Here are maximum atomic spin moment and maximum gap near the Fermi level of 8 point defects in crystals that contain oxygen. Every number comes from an r2SCAN+rVV10 calculation in the unnamed plane-wave code. Before these calculations, all crystal structures were relaxed with r2SCAN.

```
crystal     crystal structure                                      defect  max. spin moment of an atom (μB)  max. gap near the Fermi level (eV)
YScTa2O8                   P2                  Zr-doped, cell of 48 atoms                              0.06                               4.574
ScInSi2O7                  C2           In interstitial, cell of 34 atoms                              0.08                               1.652
ZrO2                   Pca2_1                   Y-doped, cell of 24 atoms                              0.41                               3.881
Li2CuWMoO8                 P1  Li vacancy (site 1 of 2), cell of 25 atoms                              0.71                               1.207
LiNbO3                    R3c                  Rh-doped, cell of 40 atoms                              0.92                               1.438
Ba2LaRuO6                 P-1                  Mn-doped, cell of 40 atoms                              2.70                               0.913
MnSnO3                    R-3         Sn-on-Mn antisite, cell of 40 atoms                              4.15                               1.196
MnCO3                    R-3c                 C vacancy, cell of 39 atoms                              4.27                               1.119
```

Sorting by maximum atomic spin moment roughly reverses the order by maximum gap near the Fermi level, with a larger maximum atomic spin moment usually meaning a smaller maximum gap near the Fermi level. Y-doped ZrO2 and the In interstitial in ScInSi2O7 do not fit the tendency. The maximum atomic spin moment of Y-doped ZrO2 is larger (0.41 μB against 0.08 μB), while its maximum gap near the Fermi level is larger (3.881 eV against 1.652 eV). The largest maximum gap near the Fermi level in the table belongs to Zr-doped YScTa2O8 (4.574 eV), the smallest to Mn-doped Ba2LaRuO6 (0.913 eV).